## Calculated density of states near the Fermi level, change in volume per atom and distance to the site's neighbours of point defects in crystals that contain platinum

I calculated the density of states near the Fermi level, change in volume per atom and distance to the site's neighbours of 11 point defects in crystals that contain platinum with PBEsol, using VASP, and the values are collected below.

<table>
<tr><th>crystal</th><th>crystal structure</th><th>defect</th><th>DOS within 0.4 eV of the Fermi level (states/eV per atom)</th><th>change in volume (%)</th><th>mean distance to neighbours (Å)</th></tr>
<tr><td>Pt4SiGe3</td><td>Pm</td><td>25% Ag</td><td>0.32</td><td>3.260</td><td>2.77</td></tr>
<tr><td>NiPd2PtSi4</td><td>P4mm</td><td>12.5% Sb, −2.4% biaxial strain in the (001) plane</td><td>0.30</td><td>3.102</td><td>2.64</td></tr>
<tr><td>Ni2Pt</td><td>P-3m1</td><td>12.5% Ag, −3% biaxial strain in the (0001) plane</td><td>1.32</td><td>2.609</td><td>2.60</td></tr>
<tr><td>PtSb2</td><td>Pa-3</td><td>Ga-doped, cell of 24 atoms</td><td>0.30</td><td>1.684</td><td>2.77</td></tr>
<tr><td>PdPtSi2</td><td>Pmc2_1</td><td>12.5% Ge</td><td>0.26</td><td>1.217</td><td>2.64</td></tr>
<tr><td>CoNi2PtSi4</td><td>Pm</td><td>12.5% Ga</td><td>0.29</td><td>1.188</td><td>2.52</td></tr>
<tr><td>Hf2PtIrSi2</td><td>Pmc2_1</td><td>Au-doped, cell of 24 atoms</td><td>0.42</td><td>0.551</td><td>2.54</td></tr>
<tr><td>Mn2Ni5Pt</td><td>P4/mmm</td><td>10% Cu</td><td>1.01</td><td>0.516</td><td>2.51</td></tr>
<tr><td>FeNiPdPt</td><td>Pmmm</td><td>12.5% Ga</td><td>0.91</td><td>0.295</td><td>2.67</td></tr>
<tr><td>NiPtIr2Si4</td><td>Pm</td><td>Ru-doped, cell of 32 atoms</td><td>0.25</td><td>−0.259</td><td>2.58</td></tr>
<tr><td>Mg2TaPt3</td><td>P4/mmm</td><td>Zn-doped, cell of 24 atoms</td><td>0.42</td><td>−0.872</td><td>2.77</td></tr>
</table>

The density of states near the Fermi level and the distance to the site's neighbours do not appear to be related in any clear way here.